# Calculated density and minimum direct gap of crystals of four elements

The density and minimum direct gap of 12 crystals of four elements are listed in the table below. All values were calculated with r2SCAN in the unnamed code.

```
crystal     structure  density (g/cm³)  minimum direct gap (eV)
Li4TiCO6           C2              2.6                      4.7
ScAlGa2O6          P1              4.7                      4.0
SrHf2PbO6       I-42m              9.0                      4.0
Sc2TaVO8          I-4              5.8                      2.9
AlGaInN3         I4mm              6.5                      2.0
BaTiAl2O6         R32              5.2                      2.0
Ag2HIO           Pnma              5.6                      1.9
Mg3Zn2CdO6       P31m              4.6                      1.8
ScInCdO4          R3m              5.8                      1.7
YGa2InN4           Cm              7.0                      1.4
Cs2GePbBr6      Fm-3m              4.5                      1.4
Sc2TaN3O         Immm              6.2                      0.5
```

Values of the density range from 2.6 g/cm³ for Li4TiCO6 to 9.0 g/cm³ for SrHf2PbO6. No clear relation between density and minimum direct gap is apparent in this table.